Computed lattice parameter c, volume per atom and formation energy: crystals of the NiAs type

The lattice parameter c, volume per atom and formation energy of 10 crystals of the NiAs type in this table come from SevenNet-0 calculations in SevenNet 0.13.0. The mean atomic mass is not a calculated result. It follows from the formula.

| crystal | c (Å) | mean atomic mass (u) | volume per atom (Å³) | formation energy (eV/atom) |
|---|---|---|---|---|
| MoN | 5.71 | 55.0 | 10.18 | −0.47 |
| CoCu | 8.50 | 61.2 | 11.43 | 0.13 |
| NiS | 5.20 | 45.4 | 13.27 | −0.27 |
| CoSe | 5.09 | 69.0 | 14.51 | −0.16 |
| TiS | 6.43 | 40.0 | 14.91 | −1.44 |
| TiSe | 6.82 | 63.4 | 17.27 | −1.11 |
| CoTe | 5.28 | 93.3 | 17.51 | −0.10 |
| PdSb | 5.62 | 114.1 | 21.09 | −0.45 |
| TiTe | 7.25 | 87.7 | 21.53 | −0.67 |
| SbS | 7.78 | 76.9 | 22.85 | 0.05 |

Volume per atom ranges from 10.18 Å³ for MoN to 22.85 Å³ for SbS. Crystals with a higher mean atomic mass mostly have a larger volume per atom as well. Compare CoCu and TiS: the mean atomic mass is higher for CoCu (61.2 u, against 40.0 u), but the volume per atom is smaller (11.43 Å³, against 14.91 Å³). TiS 14.91 Å³, TiSe 17.27 Å³, TiTe 21.53 Å³: only one element changes, down the group, and the volume per atom grows with each step.